### Calculated density of states near the Fermi level, mean nearest-neighbour distance and band gap of films that contain sulfur

Using r2SCAN as implemented in VASP 6.6.1, the density of states near the Fermi level, mean nearest-neighbour distance and band gap were calculated for 6 films that contain sulfur. The results are shown below.

```
crystal       crystal structure    film  DOS within 0.2 eV of the Fermi level (states/eV per atom)  mean nearest-neighbour distance (Å)  band gap (eV)
NiS(11-20)                  R3m   4.7 Å                                                       0.74                                 2.20           0.00
NbS(11-20)              WC type   9.8 Å                                                       0.71                                 2.50           0.00
YS(001)               rock salt   5.5 Å                                                       0.34                                 2.76           0.00
NiSbS(001)                P2_13  11.7 Å                                                       0.43                                 2.38           0.00
V3S4(0001)               P6_3/m   6.4 Å                                                       0.68                                 2.25           0.00
Cd5Se4S(100)               Immm   5.9 Å                                                       0.28                                 2.75           0.00
```

The mean nearest-neighbour distance ranges from 2.20 Å for NiS(11-20) up to 2.76 Å for YS(001). If we order the crystals by density of states near the Fermi level, the mean nearest-neighbour distance mostly falls along the list. A case that runs against it is NbS(11-20), whose density of states near the Fermi level of 0.71 states/eV per atom exceeds the 0.43 states/eV per atom of NiSbS(001), while its mean nearest-neighbour distance of 2.50 Å is larger than the value for NiSbS(001), 2.38 Å.